**Computed formation energy, band gap on the k-point mesh and volume per atom for crystals of space group R-3m that contain fluorine**

For 10 crystals of space group R-3m that contain fluorine, the formation energy, band gap on the k-point mesh and volume per atom have been calculated with PBE+U, using VASP 6.6.1. The results are collected in the table below. A gap below 0.1 eV counts as zero. The mean atomic mass listed in the table is not a result of the calculations but follows directly from the chemical formula.

| crystal | formation energy (eV/atom) | mean atomic mass (u) | gap on the k-point mesh (eV) | volume per atom (Å³) |
|---|---|---|---|---|
| Rb2MnCo3F12 | −2.60 | 35.04 | 0.3 | 15.87 |
| Rb2HfNi3F12 | −3.02 | 41.86 | 4.6 | 16.67 |
| Rb2LiFeF6 | −2.98 | 34.77 | 3.7 | 15.10 |
| Cs2LiCr3F12 | −3.13 | 36.48 | 3.1 | 15.98 |
| Rb2Ni3GeF12 | −2.66 | 35.98 | 3.7 | 15.47 |
| Cs2CoAuF6 | −2.24 | 63.57 | 0.6 | 17.87 |
| K2NaV3F12 | −3.21 | 26.78 | 2.0 | 16.53 |
| VTl2AgF6 | −2.38 | 68.16 | 2.3 | 17.34 |
| Rb2Fe3SnF12 | −2.79 | 38.06 | 1.9 | 17.70 |
| Na3Li2CoF8 | −2.80 | 20.98 | 1.9 | 12.76 |

The largest volume per atom in the table belongs to Cs2CoAuF6 (17.87 Å³), the smallest to Na3Li2CoF8 (12.76 Å³). On the whole, mean atomic mass and volume per atom move in the same direction across the table, although individual crystals depart from this. This does not hold for Rb2Ni3GeF12 and K2NaV3F12. The mean atomic mass is 35.98 u for Rb2Ni3GeF12 and 26.78 u for K2NaV3F12, while the volume per atom is 15.47 Å³ and 16.53 Å³, so the volume per atom of Rb2Ni3GeF12 is smaller.

These calculations leave open whether all of the crystals can actually be made, and some of them have so far existed only on paper.